The electron affinity and band gap of 10 films that contain oxygen were calculated with HSE06 in the unnamed code and are listed below. All structures were first relaxed with PBEsol.

| crystal | crystal structure | film | electron affinity (eV) | band gap (eV) |
|---|---|---|---|---|
| La2MgHfO6(11-20) | – | 11 Å, O at the surface | 1.5 | 5.18 |
| ZrTiO4(001) | P2/c | 5.1 Å | 2.7 | 4.22 |
| Hf2SO3(110) | – | 11 Å, S at the surface | 3.5 | 0.55 |
| La2MgHfSO5(11-20) | – | 11 Å, S at the surface | 3.5 | 4.23 |
| La2MgHfSeO5(11-20) | – | 11 Å, Se at the surface | 3.8 | 3.76 |
| TiO2(110) | I4_1/amd | 12.0 Å | 4.0 | 3.80 |
| La5Bi5S2O18(001) | – | 10 Å, S at the surface | 5.3 | 1.25 |
| Sc2O3(0001) | P-3m1 | 11.1 Å | 2.4 | 5.65 |
| Sr2ZrHfO6(100) | I4/m | 8.6 Å | 1.8 | 5.07 |
| MgPbO3(11-20) | R3c | 8.1 Å | 5.8 | 2.10 |

In most cases, the crystal with the larger electron affinity has the smaller band gap. This does not hold for TiO2(110) and Hf2SO3(110). The electron affinity of TiO2(110), 4.0 eV, exceeds the 3.5 eV of Hf2SO3(110), but the band gap of TiO2(110) is larger: 3.80 eV against 0.55 eV. Range of the electron affinity: from 1.5 eV for La2MgHfO6(11-20) to 5.8 eV for MgPbO3(11-20). Average electron affinity of the 5 crystals that contain hafnium: 2.8 eV. Of the others: 4.0 eV.